**Table of maximum shift of a host atom and defect formation energy for silicon interstitials**

Using the unnamed code with PBEsol, I obtained the maximum shift of a host atom and defect formation energy of 7 silicon interstitials, listed in the table below.

```
crystal      crystal structure                             defect  max. shift of a host atom (Å)  defect formation energy (eV)
Si9GeC4                     Cm  Si interstitial, cell of 43 atoms                           1.27                           3.2
Zr6Co4Si5Ge                 Cm  Si interstitial, cell of 49 atoms                           0.50                           0.9
LaPt2Si2                I4/mmm  Si interstitial, cell of 26 atoms                           0.48                           3.2
LaSi2                 I4_1/amd  Si interstitial, cell of 31 atoms                           0.47                           4.1
CoNiSi4                   C2/m  Si interstitial, cell of 37 atoms                           0.32                           3.8
GeSiC2                    P3m1  Si interstitial, cell of 37 atoms                           0.20                           9.4
SiC                     P6_3mc  Si interstitial, cell of 33 atoms                           0.20                           9.6
```

Looking at the maximum shifts of a host atom and defect formation energies together, a larger maximum shift of a host atom is mostly accompanied by a lower defect formation energy. This does not hold for the Si interstitial in Si9GeC4 and the Si interstitial in Zr6Co4Si5Ge. Although the maximum shift of a host atom of the Si interstitial in Si9GeC4 is larger (1.27 Å compared with 0.50 Å), its defect formation energy of 3.2 eV is higher than the 0.9 eV of the Si interstitial in Zr6Co4Si5Ge.

All defects considered here are neutral. I give their energies for atoms exchanged with the pure elements.